Calculated volume per atom, maximum atomic spin moment and formation energy of crystals that contain cobalt

For 18 crystals that contain cobalt, the table gives the volume per atom, maximum atomic spin moment and formation energy as calculated with PBE+U in VASP. Unlike the other columns, the mean atomic mass follows directly from the formula.

```
crystal                volume per atom (Å³)  mean atomic mass (u)  max. spin moment of an atom (μB)  formation energy (eV/atom)
Cd4Co2O7 (Cmce)                        12.4                    52                              2.88                      −1.246
MnFeCoO4 (C2/c)                        11.1                    33                              4.29                      −1.730
K3Cr2Co2O8 (Pmmn)                      12.5                    31                              2.85                      −1.817
CoNi3Sb4O12 (P-1)                      11.9                    46                              2.68                      −1.556
CsCoB3F12 (Cm)                         15.4                    27                              2.82                      −3.088
V4Co3O6F6 (C2)                         13.8                    31                              2.75                      −2.172
SrCo2Ge2O8 (P1)                        15.7                    37                              3.04                      −1.992
Na3Co2O4 (Cmcm)                        13.3                    28                              1.72                      −1.502
Co2Te2O9 (Fdd2)                        11.8                    40                              0.89                      −1.075
Co4Bi2O9 (Pbam)                        12.6                    53                              2.90                      −1.400
Mn4Co3AgO12 (R-3)                      10.1                    35                              3.71                      −1.485
V4Co2O13 (C2/m)                        12.6                    28                              2.67                      −1.933
Rb3MnCo2F9 (P6_3/mmc)                  15.8                    40                              4.69                      −2.774
CoNi2F6 (P4_2/mnm)                     11.7                    32                              2.79                      −2.358
Rb2K2Co3O6 (C2/m)                      18.2                    40                              1.74                      −1.502
Na2LiCoF6 (P2_1/c)                     11.5                    23                              3.27                      −2.766
MnCoBO4 (P2_1/c)                       10.1                    27                              3.93                      −2.130
Gd2CoSi3 (P6/mmm)                      18.9                    76                              6.92                      −0.741
```

- The crystals with a higher mean atomic mass mostly also have a higher formation energy.
- Against this tendency, Rb3MnCo2F9 has a higher mean atomic mass than Na3Co2O4 (40 u and 28 u) and still a lower formation energy (−2.774 eV/atom and −1.502 eV/atom).
- The formation energy is highest for Gd2CoSi3 (−0.741 eV/atom) and lowest for CsCoB3F12 (−3.088 eV/atom).
- The 5 crystals that contain fluorine have a mean formation energy of −2.632 eV/atom, the others one of −1.547 eV/atom.